**Calculated formation energy, density and density of states near the Fermi level of crystals that contain tin**

The following table summarises calculated formation energy, density and density of states near the Fermi level for 10 crystals that contain tin, obtained with PBEsol in Quantum ESPRESSO 7.5. Unlike the other columns, the mean atomic mass does not come from the calculations. It is fixed by the formula of each crystal.

| crystal | structure | formation energy (eV/atom) | mean atomic mass (u) | density (g/cm³) | DOS within 0.2 eV of the Fermi level (states/eV per atom) |
|---|---|---|---|---|---|
| Nb6InSn | Pm-3 | -0.12 | 98.87 | 9.0 | 1.470 |
| HfTi5Sn4 | P4/m | -0.33 | 89.27 | 7.7 | 0.895 |
| InSn | R-3m | -0.01 | 116.76 | 7.5 | 0.472 |
| Zr4Sn2CN | P-3m1 | -1.10 | 78.54 | 7.6 | 0.406 |
| Cu3Sn2Sb2 | Cm | 0.02 | 95.94 | 8.1 | 0.376 |
| HgSnTeSe | P4/mmm | -0.23 | 131.47 | 8.2 | 0.362 |
| CuAu3Sn4 | C2/m | -0.18 | 141.16 | 11.0 | 0.324 |
| CuAuPdSn2 | P3m1 | -0.23 | 120.87 | 10.9 | 0.322 |
| CuAuSn2 | Imm2 | -0.14 | 124.48 | 10.1 | 0.311 |
| ZnSnS2 | P4/mmm | -0.40 | 62.05 | 5.2 | 0.224 |

Among all entries, the highest density is found for CuAu3Sn4 and the lowest density for ZnSnS2, with values of 11.0 g/cm³ and 5.2 g/cm³ respectively. On the whole, the density follows the mean atomic mass, with crystals of higher mean atomic mass mostly showing a higher density. A counterexample is provided by InSn, whose mean atomic mass of 116.76 u is higher than the 89.27 u of HfTi5Sn4, while its density of 7.5 g/cm³ is lower than that of HfTi5Sn4, which is 7.7 g/cm³. HgSnTeSe and CuAuPdSn2 also go against the tendency. Although the mean atomic mass of HgSnTeSe is higher (131.47 u compared with 120.87 u for CuAuPdSn2), its density of 8.2 g/cm³ is lower than the 10.9 g/cm³ found for CuAuPdSn2. HgSnTeSe is less dense than CuAuPdSn2 even though its atoms are heavier. The reason is that they take up more room, with a volume per atom of 26.7 Å³ against 18.5 Å³. Since density is the mean atomic mass divided by the volume per atom, the extra room more than offsets the extra mass. For the 3 crystals that contain gold, the density averages 10.7 g/cm³. The remaining entries average 7.6 g/cm³.